Crystals that contain gallium and their calculated mean nearest-neighbour distance, shear modulus and density

Let's start with the table. It holds the mean nearest-neighbour distance, shear modulus and density of 13 crystals that contain gallium, all computed with SevenNet-l3i5 in SevenNet 0.13.0.

| crystal | structure | mean nearest-neighbour distance (Å) | shear modulus (GPa) | density (g/cm³) |
|---|---|---|---|---|
| Al3GaPb2O8 | P1 | 1.8570 | 34.0 | 5.482 |
| Sc4AlGaN6 | Cm | 1.9882 | 57.8 | 3.930 |
| ScGaIn2O6 | P-6m2 | 2.0581 | 61.6 | 5.789 |
| GaInAg2O4 | P2/m | 2.0766 | 33.0 | 6.894 |
| Lu3GaInN5 | R3m | 2.3137 | 81.5 | 10.302 |
| AlGa4InP6 | P3m1 | 2.4034 | 36.7 | 3.858 |
| GaAgHg2S4 | Pmn2_1 | 2.4168 | 15.9 | 5.957 |
| Ga2CuAuSe4 | I-4 | 2.4683 | 16.5 | 6.163 |
| AlGa2InSb2AsP | Cm | 2.5154 | 24.7 | 4.823 |
| GaAlAs2 | P4/mmm | 2.6666 | 27.3 | 5.386 |
| AlGa2Sb3 | I-4m2 | 2.6801 | 17.1 | 4.947 |
| GaAlSb2 | Pmc2_1 | 2.6851 | 17.5 | 4.701 |
| AlGaCdTe4 | I-4 | 2.6933 | 14.0 | 5.037 |

The shear modulus is highest for Lu3GaInN5 (81.5 GPa) and lowest for AlGaCdTe4 (14.0 GPa). The mean nearest-neighbour distance and the shear modulus mostly pull in opposite directions here. Where the mean nearest-neighbour distance is larger, the shear modulus is usually lower. Not every pair fits. For Lu3GaInN5 the mean nearest-neighbour distance is 2.3137 Å and for Al3GaPb2O8 it is 1.8570 Å, so Lu3GaInN5 is ahead there. Its shear modulus, however, is higher: 81.5 GPa for Lu3GaInN5, 34.0 GPa for Al3GaPb2O8.